For 9 crystals with the spinel structure, the band gap and formation energy were calculated with PBE in Quantum ESPRESSO 7.5. The results are listed in the table below. No calculation is involved in the mean atomic mass, which follows from the composition given by the formula.

| crystal | band gap (eV) | formation energy (eV/atom) | mean atomic mass (u) |
|---|---|---|---|
| CuRh2S4 | 0.0 | −0.4531 | 57 |
| AlPt2O4 | 0.0 | −0.6605 | 69 |
| ZnIn2Se4 | 0.0 | −0.5350 | 87 |
| CdCo2O4 | 0.7 | −1.0455 | 42 |
| Sc2CdS4 | 1.0 | −1.5899 | 47 |
| Y2CdS4 | 1.1 | −1.7093 | 60 |
| La2CdS4 | 1.1 | −1.6768 | 74 |
| MgIn2S4 | 1.8 | −0.8250 | 55 |
| K2WO4 | 4.8 | −2.1713 | 47 |

With some exceptions, the crystals with higher formation energies are those with smaller band gaps. The tendency does not hold for MgIn2S4 and Sc2CdS4. The formation energy of MgIn2S4, −0.8250 eV/atom, is higher than that of Sc2CdS4, −1.5899 eV/atom, but its band gap, 1.8 eV, is larger than the 1.0 eV of Sc2CdS4. The formation energy ranges from −2.1713 eV/atom for K2WO4 to −0.4531 eV/atom for CuRh2S4. The members of the series Sc2CdS4 −1.5899 eV/atom, Y2CdS4 −1.7093 eV/atom, La2CdS4 −1.6768 eV/atom differ in a single element, taken from successive periods of one group. Their formation energies go up at some steps and down at others. The mean formation energy is −1.5054 eV/atom for the 4 crystals that contain cadmium and −0.9290 eV/atom for all others.